### Computed lattice parameter a, density and elastic constant C11 for crystals with the zinc-blende structure

We calculated the lattice parameter a, density and elastic constant C11 of 19 crystals with the zinc-blende structure with PET-OMat-S, running the calculations in UPET. The table gathers the results.

| crystal | a (Å) | density (g/cm³) | C11 (GPa) |
|---|---|---|---|
| AlP | 5.51 | 2.3 | 126 |
| BeS | 4.88 | 2.4 | 156 |
| BP | 4.55 | 3.0 | 317 |
| AlN | 4.40 | 3.2 | 290 |
| TiC | 4.74 | 3.7 | 204 |
| SiSn | 6.07 | 4.4 | 88 |
| CuF | 4.85 | 4.8 | 64 |
| ZnSe | 5.74 | 5.1 | 79 |
| ZrC | 5.09 | 5.2 | 170 |
| GaSb | 6.22 | 5.3 | 74 |
| CdSe | 6.21 | 5.3 | 57 |
| AgI | 6.63 | 5.4 | 30 |
| ZnO | 4.63 | 5.5 | 157 |
| CuSe | 5.49 | 5.7 | 77 |
| NiSe | 5.32 | 6.1 | 90 |
| FeN | 4.23 | 6.2 | 300 |
| SiPb | 6.30 | 6.3 | 66 |
| SnC | 5.08 | 6.6 | 199 |
| TaC | 4.84 | 11.3 | 280 |

The highest density belongs to TaC (11.3 g/cm³), the lowest to AlP (2.3 g/cm³). If you look for a link between lattice parameter a and density here, you will not find a clear one. For CuF, the lattice parameter a is 4.85 Å and the density is 4.8 g/cm³. For TaC, the lattice parameter a is 4.84 Å, close to that of CuF, but the density is 11.3 g/cm³.